# Crystals of space group P4/nmm: net spin moment per atom and degree of spin polarisation near the Fermi level

Listed below are the net spin moment per atom and degree of spin polarisation near the Fermi level of 12 crystals of space group P4/nmm. The numbers come from calculations with PBE as the method and Quantum ESPRESSO 7.5 as the code.

| crystal | net moment per atom (μB) | degree of spin polarisation (%) |
|---|---|---|
| LaCrPO | 0.57 | 28.51 |
| VMnP | 0.35 | 28.81 |
| CrSbN | 0.07 | 34.14 |
| YFeAsS | 0.48 | 52.03 |
| LaCoSi | 0.10 | 36.41 |
| NiPd | 0.48 | 67.31 |
| MnAlGe | 0.67 | 6.51 |
| KMnP | 0.58 | 45.03 |
| LuFeBiO | 0.68 | 25.34 |
| YMnAs2 | 0.48 | 1.60 |
| YTiSi | 0.04 | 10.03 |
| CrSbPO | 0.53 | 11.16 |

Between the degree of spin polarisation near the Fermi level and the net spin moment per atom, no consistent trend can be seen here. Splitting the table into the 3 crystals that contain oxygen and the rest gives mean net spin moment per atom values of 0.59 μB and 0.36 μB. The largest net spin moment per atom in this set belongs to LuFeBiO (0.68 μB) and the smallest to YTiSi (0.04 μB).